We start with 7 point defects in crystals that contain selenium. Their density of states near the Fermi level and maximum atomic spin moment were calculated with PBE in CP2K, and the table shows the results. The structures themselves come from an earlier relaxation with rev-vdW-DF2, not from the method used for the properties.

```
crystal     crystal structure                                                              defect  DOS within 0.4 eV of the Fermi level (states/eV per atom)  max. spin moment of an atom (μB)
VSbSe4                  P-6m2  Sn-doped, +2% biaxial strain in the (0001) plane, cell of 24 atoms                                                      0.543                              1.53
PtSnSe4                 P-3m1                                          Cr-doped, cell of 24 atoms                                                      0.217                              3.20
Pt2Se3S                    Pm                                          Cr-doped, cell of 24 atoms                                                      0.196                              3.21
ZrWTe2Se2                P3m1                                           V-doped, cell of 24 atoms                                                      0.386                              1.98
NbMoTe2Se2               P3m1                                          Fe-doped, cell of 24 atoms                                                      0.624                              0.00
Pt3TeSe2S3                 Cm                                          Fe-doped, cell of 27 atoms                                                      0.325                              0.00
CrPtSe4                 P-3m1                                 Pt-on-Cr antisite, cell of 24 atoms                                                      0.803                              0.00
```

The 3 crystals that contain tellurium have a mean maximum atomic spin moment of 0.66 μB, while the rest average 1.99 μB. As a rule, though not without exceptions, the crystals whose maximum atomic spin moment is larger have a lower density of states near the Fermi level. Sn-doped VSbSe4 and Fe-doped Pt3TeSe2S3 are an example that does not fit. Although the maximum atomic spin moment of Sn-doped VSbSe4 is larger (1.53 μB, versus 0.00 μB for Fe-doped Pt3TeSe2S3), its density of states near the Fermi level is higher (0.543 states/eV per atom, versus 0.325 states/eV per atom).